### Computed values of Poisson's ratio, elastic constant C44 and density in crystals that contain molybdenum

Below are Poisson's ratio, elastic constant C44 and density for 12 crystals that contain molybdenum. Every value is a calculated result. The calculations used PET-OMAD-S and were run in UPET 0.3.1.

```
crystal      structure  Poisson's ratio  C44 (GPa)  density (g/cm³)
ZrMo2      cubic Laves           0.3965       42.3             8.81
HfMoSi            P3m1           0.3804       69.1             9.64
V2Mo       cubic Laves           0.3570       63.0             7.95
MoSiAs          P4/nmm           0.3170       85.6             7.30
Ba2CaMoO6         I4/m           0.3083       34.3             5.79
Ti4MoN5           R-3m           0.2921      180.2             6.32
MoP            WC type           0.2810      161.2             7.49
TaMoSi           P-62m           0.2784      130.3            11.24
NbMoSi           P-62m           0.2769      119.4             7.93
GaMo3            Pm-3n           0.2749      102.1            10.03
ZrMoC2           P-6m2           0.2649      131.6             7.85
ZrW2MoN4          P3m1           0.2298      273.0            12.22
```

Crystals with a higher elastic constant C44 mostly have a lower Poisson's ratio. Compare Ti4MoN5 with GaMo3. The elastic constant C44 is 180.2 GPa for Ti4MoN5 and 102.1 GPa for GaMo3, so it is higher for Ti4MoN5. The Poisson's ratio is 0.2921 for Ti4MoN5 and 0.2749 for GaMo3, which is higher for Ti4MoN5. For ZrMo2, the Poisson's ratio is 0.3965. No other crystal in the table reaches this value. At the other end, ZrW2MoN4 has the lowest Poisson's ratio, 0.2298.